**Young's modulus and mean nearest-neighbour distance of crystals that contain phosphorus**

Here we look at 19 crystals that contain phosphorus. Their Young's modulus and mean nearest-neighbour distance were calculated in UPET with PET-OMAD-S, and the table below shows the results. The column with the mean atomic mass is derived from the formula and does not come from the calculations.

| crystal | structure | Young's modulus (GPa) | mean nearest-neighbour distance (Å) | mean atomic mass (u) |
|---|---|---|---|---|
| FeP2 | Pnnm | 331 | 2.21 | 39 |
| GaRu2P | P2_1 | 227 | 2.33 | 76 |
| Li4Zn4AsP3 | P-43m | 119 | 2.47 | 38 |
| Al2AsP | Cc | 100 | 2.39 | 40 |
| Al7GaAs4P4 | Pmm2 | 99 | 2.40 | 43 |
| AlGa5In2P8 | P3m1 | 99 | 2.39 | 53 |
| In5P3N2 | Imm2 | 91 | 2.31 | 70 |
| AlGa3SbAs2P | Pm | 87 | 2.43 | 67 |
| AlGaIn4As2P4 | Cm | 81 | 2.45 | 69 |
| Ga2SbP | P3m1 | 80 | 2.43 | 73 |
| Mg2CdPI2Cl | P4/mmm | 78 | 2.81 | 69 |
| In4AsP3 | Cm | 77 | 2.55 | 78 |
| In6SbAs3P2 | Cm | 65 | 2.60 | 91 |
| Cd4P6ICl | C2 | 59 | 2.41 | 66 |
| In6Sb4AsP | P3m1 | 56 | 2.70 | 107 |
| AlIn5Sb4P2 | P3m1 | 54 | 2.65 | 96 |
| LiLaGeP2 | Pmmm | 51 | 2.60 | 56 |
| Cd6As3P | R-3m | 44 | 2.68 | 93 |
| Sn3P4 | P6_3/m | 39 | 2.52 | 69 |

The Young's modulus is highest for FeP2, at 331 GPa, and lowest for Sn3P4, at 39 GPa. As a rule, though not without exceptions, the crystals whose Young's modulus is higher are those whose mean nearest-neighbour distance is smaller. You can see an exception in Mg2CdPI2Cl and Sn3P4: Mg2CdPI2Cl has the higher Young's modulus of the two, 78 GPa compared with 39 GPa, and still its mean nearest-neighbour distance (2.81 Å) is larger than that of Sn3P4 (2.52 Å).